A table of band gap, effective hole mass and effective electron mass for crystals that contain gallium

This table shows the band gap, effective hole mass and effective electron mass of 12 crystals that contain gallium. None of the values is measured: all were calculated in SIESTA with BLYP. These calculations start from structures that had been relaxed with PBEsol, not with the method used for the values themselves.

```
crystal      structure  band gap (eV)  hole mass (mₑ)  electron mass (mₑ)
Ga3InAs2P2        Pmm2          0.664           0.119               0.052
GaAlAs2          P-4m2          1.088           0.161               0.081
GaAlP2           P-4m2          1.723           0.282               0.588
GaAlN2           P-4m2          3.151           0.566               0.265
YSc3Ga3N7          R3m          0.597           0.608               0.397
Sc3Ga2InN6          Cm          1.376           0.616               0.458
NaGaSe2         I4/mcm          1.565           0.629               0.328
Y2GaInO6         P-6m2          2.383           1.206               0.392
Sc2GaInO6        P-6m2          2.442           1.240               0.408
GaInBi2O6        P-6m2          1.431           1.332               0.402
Mg2AlGa3O8        R-3m          3.642           1.488               0.314
MgZnAlGa3O8        R3m          3.321           2.563               0.288
```

Among the crystals in the table, GaAlP2 has the largest effective electron mass (0.588 mₑ), and Ga3InAs2P2 has the smallest effective electron mass (0.052 mₑ). No clear connection between the effective hole mass and the effective electron mass can be seen among the crystals listed. Consider GaAlN2 0.265 mₑ, GaAlP2 0.588 mₑ, GaAlAs2 0.081 mₑ. One element is replaced by the next one down the same group, yet the effective electron mass shows no steady trend along the way.